This table gives calculated surface energy, ionisation energy, electron affinity and minimum direct gap for 8 films that contain oxygen. The method is LDA, and the calculations were done in VASP.

```
crystal        crystal structure    film  surface energy (J/m²)  ionisation energy (eV)  electron affinity (eV)  minimum direct gap (eV)
ZrO2(010)                 P2_1/c   5.2 Å                  2.731                   4.044                   1.853                      2.2
Si2N2O(010)               Cmc2_1   5.5 Å                  2.346                   6.590                   3.993                      2.8
YAlO3(11-20)                P3m1   8.3 Å                  1.156                   4.537                   2.196                      2.6
GeO2(0001)                P3_221   7.5 Å                  1.012                   8.470                   5.606                      2.9
TaAlO4(100)                I-4m2   3.8 Å                  1.026                   8.009                   3.847                      4.4
Ga2O3(001)                  C2/m  11.2 Å                  1.459                   7.081                   5.809                      1.3
MgTi2O5(001)                Cmcm  14.8 Å                  1.554                   6.356                   4.126                      2.6
LuScO3(11-20)               P3m1   3.4 Å                  1.563                   5.289                   2.331                      3.2
```

As a rule here, the ionisation energy is lower in crystals whose surface energy is higher. Not every crystal fits. Si2N2O(010) has the higher surface energy (2.346 J/m², against 1.156 J/m² for YAlO3(11-20)) but the higher ionisation energy (6.590 eV, against 4.537 eV). The surface energy is highest for ZrO2(010), at 2.731 J/m², and lowest for GeO2(0001), at 1.012 J/m².